A table of crystals that contain titanium with their electron–phonon coupling constant, product of resistivity and mean free path and volume per atom

The table covers 11 crystals that contain titanium. Its columns give the electron–phonon coupling constant, product of resistivity and mean free path and volume per atom, computed with PBEsol in the unnamed plane-wave code.

| crystal | electron–phonon coupling λ | resistivity × mean free path (×10⁻¹⁶ Ω m²) | volume per atom (Å³) |
|---|---|---|---|
| TiB (Cmcm) | 0.271 | 9.707 | 10.383 |
| TiSiGe (Fdd2) | 0.284 | 13.075 | 14.627 |
| TiTaC2 (R-3m) | 0.488 | 9.377 | 10.443 |
| HfTiSi2Ge2 (F222) | 0.338 | 12.889 | 15.598 |
| TiTa2CN2 (P-6m2) | 0.647 | 8.829 | 10.508 |
| TiAlNiCu (F-43m) | 0.304 | 15.752 | 12.757 |
| TiNbSi2Ge2 (F222) | 0.207 | 20.415 | 14.878 |
| TiWGe4 (P4/mmm) | 0.300 | 14.745 | 15.191 |
| TiTaIrMo (F-43m) | 0.168 | 18.749 | 15.389 |
| Ti2AlN (R3m) | 0.258 | 14.327 | 12.876 |
| TiMoN (Imma) | 0.609 | 11.473 | 11.779 |

The largest volume per atom belongs to HfTiSi2Ge2, with 15.598 Å³. The smallest volume per atom belongs to TiB, with 10.383 Å³. Here product of resistivity and mean free path and volume per atom mostly rise together. A larger product of resistivity and mean free path usually comes with a larger volume per atom. TiAlNiCu is an exception. Its product of resistivity and mean free path is larger than that of HfTiSi2Ge2 (15.752 ×10⁻¹⁶ Ω m² against 12.889 ×10⁻¹⁶ Ω m²). Yet its volume per atom is smaller: 12.757 Å³ against 15.598 Å³. For the 4 crystals that contain germanium, the volume per atom averages 15.074 Å³. For all the others it averages 12.019 Å³.